Here we turn to 14 crystals of three elements. Their band gaps, as calculated with PBEsol0 in VASP, are listed in the table that follows. The crystal structures used here had been relaxed beforehand with LDA. The column for the mean atomic mass requires no calculation, as it is given by the formula of each crystal.

| crystal | mean atomic mass (u) | band gap (eV) |
|---|---|---|
| NaLi2Sb (Heusler) | 39.66 | 2.0 |
| Pb2SeS (P-1) | 131.36 | 1.1 |
| Cd2TeSe (P-4m2) | 107.85 | 2.0 |
| HgZnTe2 (R3m) | 130.29 | 1.4 |
| NaLi2As (Heusler) | 27.95 | 2.5 |
| ZnHgSe2 (R3m) | 105.98 | 1.4 |
| Zn5CdTe6 (P3m1) | 100.41 | 2.6 |
| ZnGeN2 (R3m) | 41.51 | 1.3 |
| ZrTiO4 (P-4m2) | 33.85 | 4.7 |
| NaBr2F (P4/mmm) | 50.45 | 2.2 |
| CaClF (P4/nmm) | 31.51 | 7.8 |
| ZrGeO4 (P-4m2) | 37.98 | 3.4 |
| NaLi2Bi (Heusler) | 61.46 | 1.5 |
| Al2AsP (R3m) | 39.96 | 2.6 |

Of the crystals in the table, CaClF has the largest band gap, 7.8 eV, and Pb2SeS the smallest, 1.1 eV. In most cases, a crystal with a higher mean atomic mass has a smaller band gap, though this should be read as a tendency rather than a strict rule. Cd2TeSe is one case that doesn't fit. Its mean atomic mass of 107.85 u is higher than the 41.51 u of ZnGeN2. Its band gap of 2.0 eV is larger than the 1.3 eV of ZnGeN2. In the series NaLi2As 2.5 eV, NaLi2Sb 2.0 eV, NaLi2Bi 1.5 eV, only one element changes, moving down a group of the periodic table, and the band gap falls at every step.